# Results for crystals of space group Pmmm that contain boron: mean nearest-neighbour distance, lattice parameter c and lattice parameter b

The table below lists the mean nearest-neighbour distance, lattice parameter c and lattice parameter b of 7 crystals of space group Pmmm that contain boron, which I calculated with PBE in Quantum ESPRESSO.

```
crystal	mean nearest-neighbour distance (Å)	c (Å)	b (Å)
TaZnB4	1.990	5.325	3.3561
TaGaB4	2.007	5.474	3.3333
HfAlB4	1.983	5.296	3.4016
ZrAlB4	1.989	5.320	3.4232
NbAlB4	1.962	5.283	3.3104
TaAlB4	1.960	5.271	3.3211
TaInB4	2.020	5.307	3.7830
```

Crystals with a larger mean nearest-neighbour distance tend to have a larger lattice parameter c as well, although the trend is not without exceptions. This does not hold for TaInB4 and TaZnB4. Although the mean nearest-neighbour distance of TaInB4 is larger (2.020 Å compared with 1.990 Å), its lattice parameter c of 5.307 Å is smaller than the 5.325 Å of TaZnB4.